**Crystals that contain niobium: mean nearest-neighbour distance and maximum zone-centre phonon frequency without LO shift**

Values of mean nearest-neighbour distance and maximum zone-centre phonon frequency without LO shift were computed with PBE in VASP for 8 crystals that contain niobium. They are listed below.

```
crystal,mean nearest-neighbour distance (Å),"max. phonon at Γ, no LO shift (cm⁻¹)"
YNbO4 (P2_1),2.0184,738.48
NbW4 (I4/mmm),2.7612,247.56
Ti2NbPt (Heusler),2.7524,240.32
Y2ScNbO7 (Cm),1.9787,851.93
Ca2ScNbO6 (P4/mmm),2.1192,787.31
NbMoN2 (P6_3/mmc),2.1818,599.62
NbSi2O6 (C222),1.6611,1092.85
YNb (WC type),3.2089,143.41
```

A larger mean nearest-neighbour distance usually goes together with a lower maximum zone-centre phonon frequency without LO shift in this table. The trend is broken by NbW4 and Ti2NbPt. With 2.7612 Å, NbW4 has a larger mean nearest-neighbour distance than Ti2NbPt with 2.7524 Å, but the maximum zone-centre phonon frequency without LO shift of NbW4 (247.56 cm⁻¹) is higher than that of Ti2NbPt (240.32 cm⁻¹).